This table summarizes band gap, ionisation energy and electron affinity of 10 films with (100) faces, as computed at the LDA level with PySCF 2.15.1. Before the present calculations, each structure was relaxed with r2SCAN.

```
crystal	crystal structure	film	band gap (eV)	ionisation energy (eV)	electron affinity (eV)
Pb5SeS4(100)	C2/m	18.5 Å	0.54	4.762	4.23
SnPb2Se3(100)	I4/mmm	8.6 Å	0.79	4.845	4.05
Pb2SeS(100)	P4/nmm	4.2 Å	1.45	5.052	3.60
Si3Sn(100)	Pmn2_1	4.0 Å, H-capped	2.03	5.091	3.06
B3Sb2As(100)	Imm2	7.2 Å	0.43	5.192	4.77
Cd2SeS(100)	P4/nmm	4.0 Å	0.79	5.412	4.62
Ag3PSe4(100)	Pmn2_1	15.7 Å	0.70	5.501	4.80
Al5As3P2(100)	I-4m2	7.9 Å	1.21	5.562	4.35
Ag2S(100)	P4_32_12	8.9 Å	0.84	5.698	4.86
ZrBN2Cl(100)	I-4m2	5.9 Å	1.72	6.431	4.71
```

Ionisation energies range from 4.762 eV for Pb5SeS4(100) to 6.431 eV for ZrBN2Cl(100). Where the electron affinity is larger, the ionisation energy is usually higher too. Compared with Si3Sn(100), Pb5SeS4(100) has a larger electron affinity (4.23 eV versus 3.06 eV) and yet a lower ionisation energy (4.762 eV versus 5.091 eV). Nearly the same electron affinity (4.77 eV, 4.71 eV) does not imply similar ionisation energy, as B3Sb2As(100) (5.192 eV) and ZrBN2Cl(100) (6.431 eV) show. Crystals that contain lead (3 in total) have a mean ionisation energy of 4.886 eV, against 5.555 eV for the others.